This table holds band gap, density, volume per atom and formation energy for 9 crystals of space group R3m. The values come from PBE calculations in Quantum ESPRESSO. Measured volumes are usually slightly smaller than those from PBE, so the densities here are likely slightly low.

| crystal | band gap (eV) | density (g/cm³) | volume per atom (Å³) | formation energy (eV/atom) |
|---|---|---|---|---|
| MgAlGaO4 | 2.81 | 4.123 | 10.645 | -2.3430 |
| MgZn3CdTe5 | 0.84 | 5.071 | 31.794 | -0.5380 |
| Y3Sc3GaN7 | 0.30 | 5.356 | 12.608 | -1.4981 |
| BaMgTeS | 1.78 | 4.467 | 29.857 | -1.4024 |
| Mg5Te2S3 | 1.35 | 2.883 | 27.239 | -1.1478 |
| Zn3Sn2O5 | 0.00 | 5.709 | 14.938 | -1.1456 |
| Cd6HgTe7 | 0.19 | 5.746 | 36.498 | -0.4078 |
| Hf3Ti2CN4 | 0.00 | 10.466 | 11.094 | -1.5714 |
| AlBiAsP | 0.00 | 5.102 | 27.816 | -0.1081 |

The band gap averages 1.70 eV over the 4 crystals that contain magnesium and 0.10 eV over all others. As a rule, a higher density goes with a smaller band gap in this table. Cd6HgTe7 runs against this: its density is higher than that of AlBiAsP (5.746 g/cm³ against 5.102 g/cm³), but its band gap is larger (0.19 eV against 0.00 eV).